## Band gap and volume per atom of crystals of space group R3m that contain selenium

Here we look at 10 crystals of space group R3m that contain selenium. The table shows their band gap and volume per atom. We calculated these values with PBEsol, using SIESTA 5.4.2.

| crystal | band gap (eV) | volume per atom (Å³) |
|---|---|---|
| NiSe | 0.0 | 15.707 |
| LiBSe2 | 0.0 | 18.281 |
| Zn5Se2S3 | 1.6 | 20.377 |
| Mg4SnTeSe4 | 0.5 | 23.008 |
| Ge4SnTe2Se3 | 0.4 | 25.249 |
| Ge4PbTe2Se3 | 0.4 | 25.519 |
| Zn4Te3Se | 0.7 | 27.321 |
| CdHgTeSe | 0.0 | 31.685 |
| Cd4Te3Se | 0.4 | 32.852 |
| Hg4Te3Se | 0.0 | 33.362 |

The band gap and the volume per atom do not follow each other in any clear way. Knowing one does not tell you the other in this table. Consider Zn4Te3Se 27.321 Å³, Cd4Te3Se 32.852 Å³, Hg4Te3Se 33.362 Å³. From one crystal to the next, one element is replaced by the next heavier one in its group. Each time, the volume per atom increases.

Band gaps from PBEsol are usually on the small side. Measurements tend to give larger values.